Overview of films that contain phosphorus with calculated electron affinity, band gap, surface energy and mean nearest-neighbour distance

Below are 16 films that contain phosphorus, each with its electron affinity, band gap, surface energy and mean nearest-neighbour distance as calculated with PBEsol in VASP.

| crystal | crystal structure | film | electron affinity (eV) | band gap (eV) | surface energy (J/m²) | mean nearest-neighbour distance (Å) |
|---|---|---|---|---|---|---|
| Ba2TlPCl2(11-20) | P-6m2 | 8.9 Å | 2.4 | 0.5 | 0.39 | 2.9870 |
| ZnGeAsP(11-20) | R3m | 3.9 Å | 4.4 | 1.1 | 0.57 | 2.2810 |
| Ga3AsPN(010) | Cm | 3.7 Å | 3.6 | 2.0 | 0.57 | 2.0210 |
| GaIn2P3(100) | Imm2 | 4.0 Å | 3.7 | 1.7 | 0.59 | 2.3638 |
| Ga2InSbP2(100) | I-4m2 | 8.2 Å | 4.1 | 0.6 | 0.63 | 2.4386 |
| AlInP2(100) | Pmn2_1 | 4.0 Å | 3.8 | 2.0 | 0.64 | 2.3478 |
| GaIn4AsP4(010) | Cm | 8.2 Å | 4.0 | 1.2 | 0.65 | 2.4640 |
| InP(110) | zinc blende | 8.3 Å | 4.0 | 1.3 | 0.67 | 2.5222 |
| GaP(110) | zinc blende | 3.8 Å | 3.8 | 1.8 | 0.70 | 2.2817 |
| AlInAsP(100) | Pmn2_1 | 10.2 Å | 4.4 | 1.0 | 0.74 | 2.4169 |
| ZnGaPS(11-20) | R3m | 5.7 Å | 4.6 | 1.1 | 0.74 | 2.3000 |
| AlGa3As2P2(010) | Cm | 7.9 Å | 4.2 | 1.0 | 0.79 | 2.3615 |
| Ga2InP3(100) | I-4m2 | 5.9 Å | 5.0 | 0.2 | 0.84 | 2.3878 |
| Al3Ga2As2P3(010) | Cm | 7.8 Å | 4.3 | 1.1 | 0.85 | 2.3562 |
| AlGa4P5(11-20) | R3m | 5.8 Å | 5.1 | 0.3 | 0.96 | 2.3360 |
| AlBPN(11-20) | R3m | 4.7 Å | 4.7 | 0.4 | 1.72 | 1.6867 |

Where the electron affinity is larger, the band gap is mostly smaller. The tendency does not hold between GaIn4AsP4(010) and Ba2TlPCl2(11-20): the electron affinity is 4.0 eV for GaIn4AsP4(010) and 2.4 eV for Ba2TlPCl2(11-20), but the band gap is 1.2 eV for GaIn4AsP4(010) and 0.5 eV for Ba2TlPCl2(11-20), so GaIn4AsP4(010) has the larger band gap.